### Computed work function and density of states near the Fermi level for films that contain titanium

Here we collect work function and density of states near the Fermi level of 8 films that contain titanium, each value calculated with PBEsol+U using VASP. We take structures that were relaxed beforehand with PBEsol, not with the method of these calculations.

```
crystal            crystal structure                     film  work function (eV)  DOS within 0.2 eV of the Fermi level (states/eV per atom)
TiNbO4(100)                        –   10 Å, O at the surface                4.81                                                      0.314
Ti3Nb3Se2O10(100)                  –  10 Å, Se at the surface                5.10                                                      0.323
Ti2CO(11-20)                    R-3m                    9.0 Å                3.27                                                      0.345
TiIr2WO8(010)                   Immm                    9.7 Å                5.51                                                      0.680
TiO(11-20)                   WC type                    5.6 Å                3.96                                                      0.831
TiRuO4(100)                     Cmmm                    9.7 Å                5.82                                                      0.523
Ti3Nb3S2O10(100)                   –   10 Å, S at the surface                5.29                                                      0.344
TiIrO4(100)                     Cmmm                   12.8 Å                5.91                                                      0.476
```

The work function and the density of states near the Fermi level vary here without any clear connection. TiO(11-20) has the highest density of states near the Fermi level in the table, at 0.831 states/eV per atom, and TiNbO4(100) the lowest, at 0.314 states/eV per atom.